The following table collects calculated band gaps for 15 crystals that contain sulfur. We obtain them with PBE0@PBE in GPAW. The crystal structures come from an earlier relaxation with PBE. The mean atomic mass in the table follows from the formula rather than from the calculations.

| crystal | structure | band gap (eV) | mean atomic mass (u) |
|---|---|---|---|
| InAgTeS | I2_12_12_1 | 1.6 | 95.59 |
| Ge2SnTe2S | Cm | 1.4 | 91.87 |
| InHgAsS3 | Cc | 2.1 | 81.09 |
| RuGeS | Pmn2_1 | 1.9 | 68.59 |
| Mg4Te2SeS | Pm | 3.0 | 57.93 |
| Zr4SeS7 | R3m | 2.0 | 55.69 |
| AlGaAg2S4 | I-4 | 3.3 | 55.09 |
| Mg2TeS | P4/mmm | 2.3 | 52.07 |
| Ca2SeS | P-6m2 | 4.4 | 47.80 |
| Zn2SO | P-4m2 | 2.4 | 44.70 |
| NaNbS3 | R3m | 2.0 | 42.42 |
| NaLi2AgS2 | P-4m2 | 3.4 | 34.81 |
| Al2CS | R3m | 2.4 | 24.51 |
| Ca4Al6SO12 | I-43m | 5.5 | 23.75 |
| Na2SO | P31m | 3.1 | 23.51 |

The smallest band gap belongs to Ge2SnTe2S (1.4 eV), the largest band gap to Ca4Al6SO12 (5.5 eV). Crystals with a larger band gap mostly have a lower mean atomic mass. Mg4Te2SeS runs against this tendency: its band gap is larger than that of NaNbS3 (3.0 eV against 2.0 eV), yet its mean atomic mass is higher (57.93 u against 42.42 u). Compare Ca2SeS with Al2CS as well. Here the larger band gap belongs to Ca2SeS (4.4 eV, while Al2CS has 2.4 eV), and still Ca2SeS shows a higher mean atomic mass, namely 47.80 u against 24.51 u.